## Crystals of space group P31m that contain nitrogen: formation energy, density, effective electron mass and lattice parameter a

Here are 17 crystals of space group P31m that contain nitrogen. The columns show formation energy, density, effective electron mass and lattice parameter a. These are calculated values. The method is r2SCAN, and the program is VASP 6.6.1.

\begin{tabular}{lrrrr}
\hline
crystal & formation energy (eV/atom) & density (g/cm³) & electron mass (mₑ) & a (Å) \\
\hline
Al6AsN5 & -1.33 & 3.57 & 0.286 & 5.6340 \\
Sc3Al3GaB5N12 & -1.00 & 3.71 & 1.297 & 5.1703 \\
Al6As5N & -0.69 & 3.79 & 0.165 & 6.6578 \\
Al3B3SbP2N3 & -0.69 & 3.80 & 0.279 & 5.5990 \\
Al3GaB2N6 & -1.20 & 3.97 & 0.423 & 5.0998 \\
Al2InSi3C3N3 & -0.74 & 4.14 & 0.370 & 5.4488 \\
Al3Ga2BN6 & -1.20 & 4.43 & 0.299 & 5.2771 \\
Sc3Al3Ga5BN12 & -1.14 & 4.52 & 0.275 & 5.5239 \\
AlIn2Si3C3N3 & -0.47 & 4.91 & 0.293 & 5.5478 \\
In6P5N & -0.28 & 5.01 & 0.056 & 7.0281 \\
Sc3Al3In5BN12 & -0.89 & 5.16 & 0.203 & 5.7936 \\
Al3GaIn2N6 & -0.92 & 5.26 & 0.205 & 5.6436 \\
Ga6AsN5 & -0.48 & 6.03 & 0.146 & 5.7555 \\
ScIn5N6 & -0.42 & 6.30 & 0.151 & 6.1387 \\
YIn5N6 & -0.40 & 6.45 & 0.118 & 6.2309 \\
AlIn5N6 & -0.37 & 6.49 & 0.081 & 6.0127 \\
In5BN6 & -0.15 & 6.86 & 0.066 & 5.8673 \\
\hline
\end{tabular}

Compare the density with the effective electron mass. Crystals with a higher density mostly have a smaller effective electron mass. This is a tendency, not a rule. AlIn2Si3C3N3 and Al6As5N break this trend. AlIn2Si3C3N3 has the higher density of the two, 4.91 g/cm³ against 3.79 g/cm³. Yet its effective electron mass is larger: 0.293 mₑ against 0.165 mₑ. The top value of the density belongs to In5BN6: 6.86 g/cm³. The bottom value belongs to Al6AsN5: 3.57 g/cm³. Keep one limit in mind. The calculations do not show which crystals can be made. Some exist only in theory.